Calculated substitution energy and change in volume per atom of point defects in crystals that contain silicon

We ran PET-OMat-S calculations in UPET for 10 point defects in crystals that contain silicon. The table shows the resulting substitution energy and change in volume per atom.

| crystal | crystal structure | defect | substitution energy (eV) | change in volume (%) |
|---|---|---|---|---|
| Mg2SiSnN4 | I-4 | S-doped, cell of 40 atoms | 0.78 | 2.7 |
| HfSi2 | Cmcm | Nb-doped, cell of 30 atoms | 0.45 | -0.9 |
| SiGe | P-3m1 | Ga-doped, cell of 36 atoms | 0.13 | 0.6 |
| Si2GeC | P3m1 | N-doped, cell of 36 atoms | 0.11 | 0.6 |
| TiSi3C4 | P3m1 | P-doped, cell of 32 atoms | 0.06 | 3.3 |
| Si5GeSn2 | Cmm2 | Ga-doped, cell of 32 atoms | 0.00 | 0.6 |
| Si7Ge | P-43m | P-doped, cell of 32 atoms | -0.01 | -1.1 |
| NbSi2 | P6_422 | Ti-doped, cell of 27 atoms | -0.02 | -0.4 |
| WSiC2 | P3m1 | Nb-doped, cell of 32 atoms | -0.70 | 0.7 |
| WSiGe | Pmmn | Zr-doped, cell of 24 atoms | -0.92 | 2.3 |

The largest change in volume per atom is found for P-doped TiSi3C4 (3.3 %), the smallest change in volume per atom for P-doped Si7Ge (-1.1 %). The change in volume per atom and the substitution energy show no clear relation in this table.

The energies refer to neutral defects. Atoms added or removed come from or go to the pure elements.